For 13 nitrogen-doped crystals, the substitution energy and maximum gap near the Fermi level were calculated with PBE in the unnamed code and are given in the table.

| crystal | crystal structure | defect | substitution energy (eV) | max. gap near the Fermi level (eV) |
|---|---|---|---|---|
| Cu2O | Pn-3m | N-doped, cell of 24 atoms | 2.45 | 0.48 |
| Al2S3 | Cc | N-doped, cell of 30 atoms | 2.50 | 2.28 |
| MnO2 | P4_2nm | N-doped, cell of 36 atoms | 3.44 | 0.42 |
| HfZnFe2O6 | R3 | N-doped, cell of 40 atoms | 3.70 | 0.43 |
| Zn2GeSnO6 | R3 | N-doped, cell of 40 atoms | 4.41 | 0.79 |
| LaHf2AgO6 | Pmn2_1 | N-doped, cell of 40 atoms | 4.90 | 2.01 |
| BaTiO3 | Cmm2 | N-doped, +2.4% biaxial strain in the (110) plane, cell of 30 atoms | 4.92 | 0.90 |
| ZrHfSi2O8 | I-4 | N-doped, cell of 24 atoms | 4.93 | 2.76 |
| Ba2TiSnO6 | Pmm2 | N-doped, cell of 40 atoms | 5.16 | 0.81 |
| Ba2SrZr2SnO9 | Cmmm | N-doped, cell of 30 atoms | 5.19 | 2.69 |
| Al2O3 | R-3c | N-doped, cell of 40 atoms | 5.50 | 4.20 |
| ScAlO3 | R32 | N-doped, cell of 40 atoms | 5.59 | 3.03 |
| Mg3ZnO4 | R-3m | N-doped, cell of 72 atoms | 5.87 | 2.23 |

The largest maximum gap near the Fermi level in the table is found for N-doped Al2O3 (4.20 eV), the smallest for N-doped MnO2 (0.42 eV). A tendency is seen for the substitution energy to be higher in crystals whose maximum gap near the Fermi level is larger. N-doped Al2S3 does not follow this tendency. Compared with N-doped Ba2TiSnO6, it has the larger maximum gap near the Fermi level (2.28 eV against 0.81 eV), but the lower substitution energy (2.50 eV against 5.16 eV). Averaged over the 3 crystals that contain aluminium, the maximum gap near the Fermi level is 3.17 eV. Over the other crystals it is 1.35 eV.